# Single layers compared by minimum direct gap, ionisation energy and electron affinity

Below are 7 single layers. The minimum direct gap, ionisation energy and electron affinity shown for them are PBE+D3(BJ) results from VASP. Before these calculations, the crystal structures had been relaxed. The method for that was PBE.

| crystal | minimum direct gap (eV) | ionisation energy (eV) | electron affinity (eV) |
|---|---|---|---|
| Bi2Te2O | 0.8 | 5.0 | 4.5 |
| CuAgI2 | 1.7 | 5.1 | 3.4 |
| Bi2S2O | 1.0 | 5.2 | 4.2 |
| Bi2Se2O | 1.1 | 5.3 | 4.3 |
| InAgI2 | 2.2 | 5.6 | 3.5 |
| Al2SeS | 2.0 | 6.0 | 3.9 |
| BaSn2PbF8 | 4.4 | 6.0 | 1.6 |

- Put the minimum direct gap next to the electron affinity. Where the minimum direct gap is larger, the electron affinity is mostly smaller.
- Compare Bi2Se2O with Bi2S2O. The minimum direct gap is 1.1 eV for Bi2Se2O and 1.0 eV for Bi2S2O. The electron affinity is 4.3 eV for Bi2Se2O and 4.2 eV for Bi2S2O. So here the trend breaks, since the electron affinity of Bi2Se2O is larger.
- In the table, BaSn2PbF8 has the largest minimum direct gap. That value is 4.4 eV. At the other end sits Bi2Te2O, with 0.8 eV.
- Now split the table. 3 crystals contain oxygen. Their mean minimum direct gap is 1.0 eV. The others average 2.6 eV.